The table lists the shear modulus and elastic constant C11 of 10 crystals of space group P-6m2, calculated with optB88-vdW in CP2K.

| crystal | shear modulus (GPa) | C11 (GPa) |
|---|---|---|
| NbMoN2 | 182.3 | 565.81 |
| HfVN2 | 145.6 | 482.08 |
| NbWMo2S8 | 35.5 | 214.79 |
| ReWSe2S2 | 30.6 | 164.53 |
| TaReS4 | 25.8 | 162.50 |
| SiGe | 55.5 | 153.43 |
| WMo3Te8 | 24.3 | 117.50 |
| GaInS2 | 18.0 | 85.15 |
| GaInSe2 | 16.4 | 70.85 |
| InSe | 13.2 | 59.78 |

NbMoN2 has the highest elastic constant C11 in the table (565.81 GPa), and InSe has the lowest elastic constant C11 (59.78 GPa). A higher elastic constant C11 mostly goes with a higher shear modulus. ReWSe2S2 and SiGe do not follow this: ReWSe2S2 has the higher elastic constant C11 (164.53 GPa against 153.43 GPa), but its shear modulus is lower (30.6 GPa against 55.5 GPa). The 3 crystals that contain indium have a mean elastic constant C11 of 71.93 GPa. For the others, the mean is 265.81 GPa.